**Crystals that contain copper: elastic constant C44 and Debye temperature**

Listed below are 10 crystals that contain copper together with their elastic constant C44 and Debye temperature. The values come from PET-OMAD-S calculations performed in UPET.

| crystal | structure | C44 (GPa) | elastic Debye temperature (K) |
|---|---|---|---|
| CuI | wurtzite | 13.25 | 181.8 |
| Cu2AgPd | P4/mmm | 83.16 | 302.5 |
| CuRh3 | P-6m2 | 84.55 | 439.7 |
| In3CuSb2S2 | P-4m2 | 24.34 | 209.1 |
| Cu2O | Pn-3m | 11.72 | 115.5 |
| ZrCuAgHgS4 | I-4 | 17.65 | 188.7 |
| CuAg | R-3m | 39.34 | 281.3 |
| Al2CuRu3 | P-3m1 | 77.31 | 447.0 |
| Cu2AgAu | P4/mmm | 71.34 | 246.6 |
| InCu3 | Cu3Au type | 63.95 | 287.8 |

Of all entries, Al2CuRu3 shows the highest Debye temperature (447.0 K). At the other end stands Cu2O, with 115.5 K. In general, the elastic constant C44 rises with the Debye temperature, though not in every case. The trend does not hold for CuAg and Cu2AgAu. Although the Debye temperature of CuAg is higher (281.3 K compared with 246.6 K), its elastic constant C44 of 39.34 GPa is lower than the 71.34 GPa of Cu2AgAu.